This table holds band gaps of 10 crystals of space group Cm that contain arsenic. None of it is measured. I calculated everything with r2SCAN in VASP 6.6.1. Structural relaxation was done separately, with PBE. The mean atomic mass column comes straight from the formula.

```json
[
  {"crystal": "AlGa3As3P", "mean atomic mass (u)": 61.5, "band gap (eV)": 1.14},
  {"crystal": "GaB5As6", "mean atomic mass (u)": 47.8, "band gap (eV)": 0.69},
  {"crystal": "Ta2AsP", "mean atomic mass (u)": 116.9, "band gap (eV)": 0.00},
  {"crystal": "Al2Ga2SbAs3", "mean atomic mass (u)": 67.5, "band gap (eV)": 0.95},
  {"crystal": "Ag2As2Se3S3", "mean atomic mass (u)": 69.9, "band gap (eV)": 0.00},
  {"crystal": "Ga4In2As3N3", "mean atomic mass (u)": 64.6, "band gap (eV)": 0.00},
  {"crystal": "In6SbAsP4", "mean atomic mass (u)": 84.1, "band gap (eV)": 0.00},
  {"crystal": "Ga5InAs5P", "mean atomic mass (u)": 72.4, "band gap (eV)": 0.53},
  {"crystal": "GaIn5As6", "mean atomic mass (u)": 91.1, "band gap (eV)": 0.00},
  {"crystal": "Al5InAs3P3", "mean atomic mass (u)": 47.3, "band gap (eV)": 1.50}
]
```

Crystals with a larger band gap mostly have a lower mean atomic mass. One exception: Ga5InAs5P has a larger band gap than Ga4In2As3N3, 0.53 eV against 0.00 eV, but its mean atomic mass is higher, 72.4 u against 64.6 u. Averaged over the 3 crystals that contain aluminium, the band gap is 1.20 eV. For the others it is 0.17 eV.